### Calculated lattice parameter a and transverse speed of sound of crystals of space group R-3c that contain oxygen

We report here the lattice parameter a and transverse speed of sound of 9 crystals of space group R-3c that contain oxygen, as calculated at the r2SCAN level in VASP 6.6.1.

| crystal | a (Å) | transverse speed of sound (km/s) |
|---|---|---|
| SO3 | 4.336 | 7.312 |
| Al2O3 | 4.756 | 6.493 |
| SeO3 | 4.650 | 5.143 |
| CdSiO3 | 5.070 | 4.363 |
| TeO3 | 4.936 | 4.299 |
| Ga2O3 | 4.998 | 3.985 |
| LaAlO3 | 5.364 | 3.633 |
| WO3 | 5.254 | 3.109 |
| La2O3 | 6.244 | 2.608 |

SO3 shows the highest transverse speed of sound (7.312 km/s) and La2O3 the lowest (2.608 km/s). Crystals with a larger lattice parameter a generally have a lower transverse speed of sound. This tendency is not without exceptions. Al2O3 has a larger lattice parameter a than SeO3 (4.756 Å against 4.650 Å), yet its transverse speed of sound is higher (6.493 km/s against 5.143 km/s). In the series SO3 7.312 km/s, SeO3 5.143 km/s, TeO3 4.299 km/s, in which a single element is replaced by the next one down its group, the transverse speed of sound decreases at each step.